Single layers: ionisation energy, electron affinity and minimum direct gap

Below are 8 single layers. For each one the table gives the ionisation energy, electron affinity and minimum direct gap, as calculated with HSE06 in VASP. Structure relaxation was done separately, with r2SCAN, ahead of the calculations reported here.

```
crystal  ionisation energy (eV)  electron affinity (eV)  minimum direct gap (eV)
GaTe                       5.72                   3.495                      2.6
BN                         6.61                   0.999                      6.1
B2PN                       6.15                   3.336                      2.8
BSb                        4.75                   4.150                      0.6
GeSnO4                     9.64                   5.002                      4.9
BAs                        5.18                   4.006                      1.2
BP                         5.40                   4.035                      1.4
K2O                        2.39                   1.110                      1.5
```

There is a general tendency for the minimum direct gap to be larger in crystals whose ionisation energy is higher. Exceptions exist. For BAs, the ionisation energy is 5.18 eV and the minimum direct gap 1.2 eV, for K2O they are 2.39 eV and 1.5 eV, so the ionisation energy of BAs is higher while its minimum direct gap is smaller. For minimum direct gap, the extremes are BN (6.1 eV), with the largest value, and BSb (0.6 eV), with the smallest value.